Using UPET with PET-OMat-S, we computed the minimum optical phonon frequency, mean nearest-neighbour distance, bulk modulus and Debye temperature of 19 crystals of space group Pm that contain germanium. The table gives the values.

| crystal | min. optical phonon at Γ (cm⁻¹) | mean nearest-neighbour distance (Å) | bulk modulus (GPa) | elastic Debye temperature (K) |
|---|---|---|---|---|
| W3MoSi7Ge | 133.0 | 2.6084 | 206 | 558.63 |
| PdIr3Si3Ge | 77.3 | 2.4356 | 183 | 346.41 |
| Pt2Ir2Si3Ge | 54.8 | 2.4294 | 181 | 327.91 |
| Pt8Si3Ge | 34.5 | 2.4258 | 172 | 214.18 |
| Co6Pd2Si7Ge | 111.6 | 2.3076 | 172 | 474.66 |
| Co4SiGe3 | 103.2 | 2.3274 | 157 | 389.64 |
| CoNi2PtSi2Ge2 | 104.6 | 2.3412 | 156 | 378.62 |
| Ni4Si3Ge | 137.3 | 2.3047 | 156 | 435.78 |
| VPt7Si5Ge3 | 38.7 | 2.4703 | 155 | 288.42 |
| Mo2SiGe3 | 103.2 | 2.5860 | 153 | 463.63 |
| Nb3Ni3Si2GeSn | 77.3 | 2.4037 | 149 | 357.84 |
| PdPt3Si2Ge2 | 35.1 | 2.4742 | 149 | 281.78 |
| Co2PdPtGe4 | 76.0 | 2.4224 | 140 | 317.88 |
| VNi3Si3Ge | 111.8 | 2.3501 | 139 | 410.53 |
| PdPt3Ge4 | 44.1 | 2.5125 | 137 | 253.46 |
| Ni3PdSiGe3 | 98.3 | 2.3761 | 134 | 351.61 |
| Ti4Nb4Si5Ge3 | 27.3 | 2.6084 | 132 | 395.24 |
| Ni3PdGe4 | 92.9 | 2.3996 | 129 | 332.30 |
| Ca2ZnGe3H2 | 73.5 | 2.0756 | 46 | 314.32 |

The highest Debye temperature in the table was found for W3MoSi7Ge, at 558.63 K. The lowest Debye temperature was that of Pt8Si3Ge, at 214.18 K. Crystals with a higher minimum optical phonon frequency mostly had a higher Debye temperature as well, though not in every case.

Co2PdPtGe4 and Ti4Nb4Si5Ge3 went against the tendency. The minimum optical phonon frequency was higher for Co2PdPtGe4 (76.0 cm⁻¹) than for Ti4Nb4Si5Ge3 (27.3 cm⁻¹), while the Debye temperature of Co2PdPtGe4 (317.88 K) was lower than that of Ti4Nb4Si5Ge3 (395.24 K). Averaged over the 7 crystals that contain platinum, the Debye temperature was 294.61 K. For the remaining crystals the mean was 402.55 K.